## Crystals that contain aluminium: densities of states near the Fermi level

Using CP2K and PBE, I worked out the densities of states near the Fermi level of 11 crystals that contain aluminium. The results are gathered in the table. I used crystal structures that had already been relaxed with PBEsol. I include the mean atomic mass for reference. It depends only on the formula.

```
crystal	structure	mean atomic mass (u)	DOS within 0.2 eV of the Fermi level (states/eV per atom)
Mn3AlPt4	Im-3m	121.51	0.516
Lu2AlAs3	P-6m2	100.28	0.178
AlCuAg2	P3m1	76.57	0.193
TiNbAl2Ru4	Pmm2	74.88	0.705
Ti2AlAs3	P-6m2	57.91	0.476
Sc2AlAs3	P-6m2	56.94	0.193
SrAl2Ga2	C2/m	56.21	0.239
Al3Cu2Ag	P4/mmm	52.65	0.332
Y2AlP3	P-6m2	49.62	0.194
Al4Co3Ru	P4/mmm	48.22	0.378
Ti3AlC	Pm-3m	36.52	0.579
```

The highest density of states near the Fermi level in the table belongs to TiNbAl2Ru4, at 0.705 states/eV per atom, and the lowest to Lu2AlAs3, at 0.178 states/eV per atom. I looked for a link between the mean atomic mass and the density of states near the Fermi level in these crystals and did not find a clear one. With a mean atomic mass of 57.91 u for Ti2AlAs3 and 56.94 u for Sc2AlAs3, the two are nearly alike in that respect. Their densities of states near the Fermi level, 0.476 states/eV per atom and 0.193 states/eV per atom, are not. The 3 crystals that contain titanium average 0.587 states/eV per atom in density of states near the Fermi level. The remaining ones average 0.278 states/eV per atom.